Results for crystals of space group P2_1/c that contain tellurium: lattice parameter a and density

In the table, calculated values of the lattice parameter a and density are given for 9 crystals of space group P2_1/c that contain tellurium. The calculations were performed with Quantum ESPRESSO at the PBEsol level. Unlike the other quantities, the mean atomic mass follows from the composition alone and was not obtained from the calculations.

| crystal | mean atomic mass (u) | a (Å) | density (g/cm³) |
|---|---|---|---|
| PdPtTe4 | 135.32 | 6.6151 | 9.37 |
| CoAuTe4 | 127.72 | 6.6454 | 9.14 |
| CsInTe3 | 126.11 | 7.8878 | 5.21 |
| Ag2Te | 114.45 | 7.8502 | 8.68 |
| Ca2ZrHfTe6 | 111.55 | 7.1557 | 6.23 |
| BaPTe3 | 110.22 | 7.8530 | 5.49 |
| MgPdTe4 | 106.85 | 6.7276 | 6.72 |
| CoCuTe4 | 105.48 | 6.4311 | 8.12 |
| MgNiTe4 | 98.90 | 6.6739 | 6.62 |

The largest lattice parameter a in the table is found for CsInTe3 (7.8878 Å), and the smallest for CoCuTe4 (6.4311 Å). Where the density is higher, the lattice parameter a is mostly smaller. Ag2Te goes against this: its density is higher than that of MgNiTe4 (8.68 g/cm³ against 6.62 g/cm³), yet its lattice parameter a is larger (7.8502 Å against 6.6739 Å).